Calculated elastic constant C33, Poisson's ratio and shear modulus of crystals of space group I-4m2 that contain phosphorus

Listed below are the calculated elastic constant C33, Poisson's ratio and shear modulus of 9 crystals of space group I-4m2 that contain phosphorus. The calculations were done with PET-OMat-S in UPET.

| crystal | C33 (GPa) | Poisson's ratio | shear modulus (GPa) |
|---|---|---|---|
| In3Sb2P | 61.86 | 0.277 | 22.22 |
| CaZnNiP2 | 65.22 | 0.326 | 28.20 |
| Al2InSbP2 | 90.58 | 0.270 | 33.03 |
| AlGa2SbP2 | 95.29 | 0.256 | 37.41 |
| AlIn2P3 | 95.90 | 0.269 | 36.14 |
| SrLiGaP2 | 97.05 | 0.288 | 26.26 |
| Al2InAsP2 | 102.28 | 0.267 | 38.31 |
| Ga3As2P | 102.29 | 0.238 | 40.48 |
| Al3AsP2 | 116.57 | 0.261 | 43.92 |

In most cases, a higher Poisson's ratio goes together with a lower shear modulus. The trend does not hold for CaZnNiP2 and In3Sb2P. Although CaZnNiP2 has the higher Poisson's ratio of the two (0.326 against 0.277), its shear modulus is higher than that of In3Sb2P (28.20 GPa against 22.22 GPa). At the two ends of the range in Poisson's ratio are CaZnNiP2, with 0.326, and Ga3As2P, with 0.238. The mean Poisson's ratio is 0.255 for the 3 crystals that contain arsenic and 0.281 for all other entries.